Crystals of space group Cc and their volume per atom and density

Below you will find 16 crystals of space group Cc. Their volume per atom and density were computed with PBEsol in GPAW. We list the mean atomic mass for reference. It is obtained from the formula alone.

```
crystal   volume per atom (Å³)  mean atomic mass (u)  density (g/cm³)
BaPI                    34.734                    98              4.7
Al2Te3                  31.120                    87              4.7
Ge3Sn                   23.289                    84              6.0
Ga3InAs4                24.210                    78              5.3
SiSn                    26.422                    73              4.6
GaCuSeS                 20.080                    61              5.1
Cu2SnS3                 19.650                    57              4.8
WSnO5                   11.962                    55              7.6
Cu2GeS3                 18.091                    49              4.5
LiPSe2                  20.185                    49              4.0
Na4PbO3                 17.230                    43              4.2
SiGeSnN4                11.945                    39              5.5
TiSnO4                  23.906                    38              2.7
VMnPN                   10.783                    38              5.8
Ge2SiN4                 10.836                    33              5.0
TiSiP2O                 18.160                    31              2.8
```

The volume per atom ranges from 10.783 Å³ for VMnPN up to 34.734 Å³ for BaPI. On the whole, a higher mean atomic mass goes with a larger volume per atom in this table. Expect some exceptions. Not every pair follows this. For WSnO5 the mean atomic mass is 55 u and the volume per atom is 11.962 Å³. For TiSnO4 they are 38 u and 23.906 Å³. So the higher mean atomic mass here comes with the smaller volume per atom. Crystals that contain nitrogen (3 of them) have a mean volume per atom of 11.188 Å³, whereas the other crystals average 22.234 Å³.